## Calculated values of density of states near the Fermi level and work function across films with (001) faces that contain silicon

The table below lists the calculated density of states near the Fermi level and work function of 9 films with (001) faces that contain silicon. All values were obtained with PBEsol in Quantum ESPRESSO.

| crystal | crystal structure | film | DOS within 0.2 eV of the Fermi level (states/eV per atom) | work function (eV) |
|---|---|---|---|---|
| MoSi2(001) | I4/mmm | 15.6 Å | 0.26 | 4.49 |
| Ni2PtSi3(001) | – | 8 Å, Pt at the surface | 0.38 | 4.76 |
| Ti3Ni2Si10(001) | – | 11 Å, Ni at the surface | 0.44 | 4.43 |
| NiRuSiGe(001) | P2_1 | 9.3 Å | 0.46 | 4.54 |
| Ba3AgPt2Si3(001) | – | 10 Å, Ag at the surface | 0.47 | 3.00 |
| WMo2Si2Ge4(001) | C2/m | 12.5 Å | 0.47 | 4.52 |
| TiTaSi4(001) | P2/c | 6.2 Å | 0.74 | 4.29 |
| NbSi2(001) | I4/mmm | 4.1 Å | 0.77 | 4.38 |
| LaNiSi2(001) | Cmcm | 4.1 Å | 0.83 | 3.71 |

Crystals with a larger work function tend to have a lower density of states near the Fermi level. The trend does not hold for NbSi2(001) and Ba3AgPt2Si3(001). Although the work function of NbSi2(001), 4.38 eV, is larger than that of Ba3AgPt2Si3(001), 3.00 eV, its density of states near the Fermi level is higher, at 0.77 states/eV per atom against 0.47 states/eV per atom.